# Computed bulk modulus and degree of spin polarisation near the Fermi level of crystals of space group P4/mmm that contain cobalt

The values below were calculated, not measured. They cover bulk modulus and degree of spin polarisation near the Fermi level for 11 crystals of space group P4/mmm that contain cobalt and were obtained with PBEsol in VASP.

| crystal | bulk modulus (GPa) | degree of spin polarisation (%) |
|---|---|---|
| Sc2InCo | 86 | 5 |
| Co2AuSn | 186 | 65 |
| CoNi2Pt3 | 252 | 49 |
| Sc2AlCo | 95 | 15 |
| AlFe3Co2 | 193 | 56 |
| Co2NiPt | 241 | 64 |
| Co3Ni | 238 | 72 |
| Sc2CoPb | 76 | 2 |
| Sc2GaCo | 101 | 12 |
| Co2NiAg | 190 | 79 |
| Ti3Co | 144 | 5 |

- In bulk modulus, the table spanned 76 GPa (Sc2CoPb) to 252 GPa (CoNi2Pt3).
- In most pairs of crystals, the one with the higher bulk modulus also had the higher degree of spin polarisation near the Fermi level.
- Against this tendency, CoNi2Pt3 had a higher bulk modulus than Co2NiAg (252 GPa and 190 GPa) but a lower degree of spin polarisation near the Fermi level (49 % and 79 %).
- Down the group (Sc2AlCo 95 GPa, Sc2GaCo 101 GPa, Sc2InCo 86 GPa), the bulk modulus went up at some steps and down at others.